### Calculated maximum atomic spin moment and elastic constant C12 for a set of crystals that contain cobalt

Using LDA within VASP, we calculated the maximum atomic spin moment and elastic constant C12 of 11 crystals that contain cobalt. The results are collected in the table.

```
crystal             max. spin moment of an atom (μB)  C12 (GPa)
AlCo2Mo (Heusler)                               0.74     250.20
Fe3Co2Ni (P4/mmm)                               2.56     247.60
FeCoRuSi (F-43m)                                2.63     219.10
TiTaCo6 (P4/mmm)                                0.00     216.75
FeCo (CsCl type)                                2.53     213.87
MnCo2Si (Heusler)                               2.84     211.52
Al2CoPt (Heusler)                               0.60     206.49
MnCo2Ge (Heusler)                               2.88     204.06
CoAg (WC type)                                  1.63     167.78
FeCoNiPt (P4mm)                                 2.54     126.34
FeCo3 (Cu3Au type)                              1.44     122.13
```

Among the crystals considered, AlCo2Mo has the highest elastic constant C12 (250.20 GPa), while FeCo3 has the lowest (122.13 GPa). The present results reveal no clear association between maximum atomic spin moment and elastic constant C12. With maximum atomic spin moment values of 2.53 μB and 2.54 μB, FeCo and FeCoNiPt are nearly matched, yet their elastic constant C12 is 213.87 GPa and 126.34 GPa, respectively.